Crystals of space group I4/mmm that contain sulfur: band gap and minimum optical phonon frequency

The table below lists the band gap and minimum optical phonon frequency of 8 crystals of space group I4/mmm that contain sulfur, all calculated with PBEsol in Quantum ESPRESSO.

```
crystal    band gap (eV)  min. optical phonon at Γ (cm⁻¹)
V2TlS2               0.0                            44.87
CsS2                 0.0                            99.73
TlNi2S2              0.0                            46.40
TlCu2S2              0.0                            38.30
Pb3SeS2              0.2                            26.32
BaCu2S2              0.3                            77.12
Y2Ti2S2O5            0.7                            73.49
BaS2                 1.1                            46.79
```

We could not find any clear connection between the band gap and the minimum optical phonon frequency in these crystals.

The band gaps here come from PBEsol, which usually gives values smaller than measured.